## Crystals that contain strontium: volume per atom, net spin moment per atom and band gap on the k-point mesh

The table below lists volume per atom, net spin moment per atom and band gap on the k-point mesh for 12 crystals that contain strontium, calculated with PBE+U in VASP. A gap below 0.1 eV counts as zero.

```json
[
  {"crystal": "NaSrFe2F7", "structure": "Imma", "volume per atom (Å³)": 14.30, "net moment per atom (μB)": 0.00, "gap on the k-point mesh (eV)": 3.3},
  {"crystal": "SrCr2F8", "structure": "C2/m", "volume per atom (Å³)": 11.78, "net moment per atom (μB)": 0.00, "gap on the k-point mesh (eV)": 2.7},
  {"crystal": "Sr3FeNiO6", "structure": "R-3c", "volume per atom (Å³)": 13.35, "net moment per atom (μB)": 0.36, "gap on the k-point mesh (eV)": 0.0},
  {"crystal": "Sr3CoSi2O8", "structure": "C2/c", "volume per atom (Å³)": 13.26, "net moment per atom (μB)": 0.21, "gap on the k-point mesh (eV)": 2.9},
  {"crystal": "Sr5V5O14", "structure": "P-3m1", "volume per atom (Å³)": 13.97, "net moment per atom (μB)": 0.21, "gap on the k-point mesh (eV)": 0.8},
  {"crystal": "Sr3Ni2WO9", "structure": "P-3m1", "volume per atom (Å³)": 12.43, "net moment per atom (μB)": 0.13, "gap on the k-point mesh (eV)": 0.0},
  {"crystal": "SrNiCuF6", "structure": "P-31c", "volume per atom (Å³)": 14.45, "net moment per atom (μB)": 0.11, "gap on the k-point mesh (eV)": 0.0},
  {"crystal": "Ba2Sr2Mn3O10", "structure": "I4/mmm", "volume per atom (Å³)": 13.14, "net moment per atom (μB)": 0.61, "gap on the k-point mesh (eV)": 0.0},
  {"crystal": "Sr2GaCoO5", "structure": "Fmmm", "volume per atom (Å³)": 13.85, "net moment per atom (μB)": 0.00, "gap on the k-point mesh (eV)": 0.9},
  {"crystal": "Sr2LuNi3O7", "structure": "Pmm2", "volume per atom (Å³)": 12.77, "net moment per atom (μB)": 0.39, "gap on the k-point mesh (eV)": 0.0},
  {"crystal": "Ba2Sr2V3O10", "structure": "Fmm2", "volume per atom (Å³)": 13.39, "net moment per atom (μB)": 0.18, "gap on the k-point mesh (eV)": 0.4},
  {"crystal": "SrGd2O4", "structure": "Pnma", "volume per atom (Å³)": 15.59, "net moment per atom (μB)": 0.00, "gap on the k-point mesh (eV)": 3.6}
]
```

Of the crystals, 9 contain oxygen. Their net spin moment per atom averages 0.23 μB, against 0.04 μB for the remainder. The table shows a tendency for net spin moment per atom to be smaller where band gap on the k-point mesh is larger. Sr3CoSi2O8 and SrNiCuF6 run against this tendency. Sr3CoSi2O8 has the larger band gap on the k-point mesh, 2.9 eV against 0.0 eV, yet its net spin moment per atom is larger: 0.21 μB against 0.11 μB.